Density and mean nearest-neighbour distance of crystals of space group R-3m

Calculations with vdW-DF3-opt2 in Quantum ESPRESSO give the density and mean nearest-neighbour distance of the 9 crystals of space group R-3m shown in the table. Unlike the other quantities, the mean atomic mass is taken from the formula rather than calculated.

| crystal | density (g/cm³) | mean atomic mass (u) | mean nearest-neighbour distance (Å) |
|---|---|---|---|
| Bi4Te3 | 8.3 | 174 | 3.1153 |
| Bi2Sb2Se3 | 7.2 | 128 | 2.9240 |
| Bi2Sb2S3 | 6.6 | 108 | 2.8335 |
| Ti3Mo2 | 7.0 | 67 | 2.6374 |
| Si7Ge | 2.5 | 34 | 2.4878 |
| MgGa2Se4 | 4.7 | 69 | 2.4318 |
| Ca2AuBrO2 | 5.5 | 65 | 2.2752 |
| CoPtO2 | 11.5 | 72 | 1.9253 |
| CoCuO2 | 6.5 | 39 | 1.8645 |

The density ranges from 2.5 g/cm³ for Si7Ge to 11.5 g/cm³ for CoPtO2. A higher mean atomic mass tends to go with a higher density. Although the mean atomic mass of Bi2Sb2Se3 is higher than that of CoPtO2 (128 u against 72 u), its density is lower (7.2 g/cm³ against 11.5 g/cm³). That Bi2Sb2Se3 is less dense than CoPtO2 while having heavier atoms follows from its volume per atom, 29.48 Å³ against 10.30 Å³.